**Calculated minimum direct gaps of crystals with the half-Heusler structure**

For 8 crystals with the half-Heusler structure, the table gives the minimum direct gaps. These are calculated values, obtained with G0W0@PBEsol in VASP. The structures used here come from an earlier relaxation with PBE. The mean atomic mass is included for reference and follows from the formula, not from any calculation.

```
crystal  minimum direct gap (eV)  mean atomic mass (u)
KLiO                         4.1                 20.68
KNaO                         3.4                 26.03
NaBeAs                       2.6                 35.64
ZrCoAs                       2.0                 75.03
TiPtSi                       2.3                 90.34
HfNiSn                       1.8                118.63
ZrCoBi                       1.7                119.71
ScAuSn                       1.4                120.21
```

- The mean atomic mass and the minimum direct gap tend to move in opposite directions, so a higher mean atomic mass usually comes with a smaller minimum direct gap.
- One exception is TiPtSi, with a mean atomic mass of 90.34 u and a minimum direct gap of 2.3 eV, compared with ZrCoAs, with a mean atomic mass of 75.03 u and a minimum direct gap of 2.0 eV. Its mean atomic mass is higher, but its minimum direct gap is larger.
- Of all the crystals listed, KLiO has the largest minimum direct gap (4.1 eV) and ScAuSn the smallest (1.4 eV).